In the table below, 14 crystals that contain lanthanum are listed together with their density and volume per atom, which were calculated with MACE-MPA-0 using MACE. Unlike the other columns, the mean atomic mass was not calculated but derived from the formula.

```
crystal        structure  mean atomic mass (u)  density (g/cm³)  volume per atom (Å³)
LaPbP              P-6m2                   126            7.809                26.728
LaMnCu              Imma                    86            7.531                18.918
La3AgAu2O6          C2/m                    85            7.114                19.733
LaNi2Si             R-3m                    71            6.701                17.616
LaRh2B2C          I4/mmm                    63            7.991                13.103
LaZn2PC             P4mm                    63            5.681                18.276
KLa2TaO6            P4mm                    59            6.298                15.657
LaNbAlPbO6        P4/nmm                    56            7.392                12.625
La3Al2BiO9        P4/mmm                    55            6.952                13.116
SrLaCuO4            Cmcm                    51            6.241                13.459
NaLaTi4Pb2O12      P-42m                    48            6.538                12.189
CaLa2CrO6            R-3                    47            5.707                13.556
La2AlCoO6         P4/mmm                    46            6.742                11.323
La3Al2GaO9         P-3m1                    46            6.658                11.380
```

LaPbP is found to have the largest volume per atom in the table (26.728 Å³), while La2AlCoO6 has the smallest (11.323 Å³). Crystals with a larger volume per atom mostly have a higher mean atomic mass as well. CaLa2CrO6 and LaNbAlPbO6 run against this tendency. Although CaLa2CrO6 has the larger volume per atom (13.556 Å³, compared with 12.625 Å³ for LaNbAlPbO6), its mean atomic mass of 47 u is lower than the 56 u of LaNbAlPbO6. Averaged over the 9 crystals that contain oxygen, the volume per atom is 13.671 Å³, and averaged over the others, 18.928 Å³.